Notes on crystals that contain tin: band gaps

Below you find the band gaps for 11 crystals that contain tin. The numbers are calculated values. We used PBE in Quantum ESPRESSO 7.5. We did not relax the structures with the same method. That step was done with PBEsol. The column for mean atomic mass needs no calculation. The formula gives it directly.

| crystal | structure | band gap (eV) | mean atomic mass (u) |
|---|---|---|---|
| Sr2TiSnO6 | I4/m | 3.1 | 44 |
| GeSn3O8 | Immm | 1.0 | 46 |
| Sr2ZrSnO6 | I4/m | 4.1 | 48 |
| Sr2HfSnO6 | I4/m | 4.2 | 57 |
| Sn3N4 | P6_3/m | 0.2 | 59 |
| MnCdSn2P2N2 | P3m1 | 0.0 | 62 |
| GeSnPCl | R3m | 0.0 | 64 |
| Sn2IF3 | Cmcm | 2.2 | 70 |
| MnAl2ReSn2 | P-4m2 | 0.0 | 89 |
| CoNiSn2 | P-3m1 | 0.0 | 89 |
| GeSnPb12 | R3m | 0.0 | 191 |

Going down a group gives the series Sr2TiSnO6 3.1 eV, Sr2ZrSnO6 4.1 eV, Sr2HfSnO6 4.2 eV. The band gap rises from each member to the next. Crystals with a higher mean atomic mass tend to have a smaller band gap. Sr2HfSnO6 and Sr2TiSnO6 break the pattern. Sr2HfSnO6 has the higher mean atomic mass, at 57 u against 44 u. Its band gap, 4.2 eV, is larger than the 3.1 eV of Sr2TiSnO6. Among the crystals that contain strontium, 3 in all, the mean band gap is 3.8 eV. Among the others it is 0.4 eV.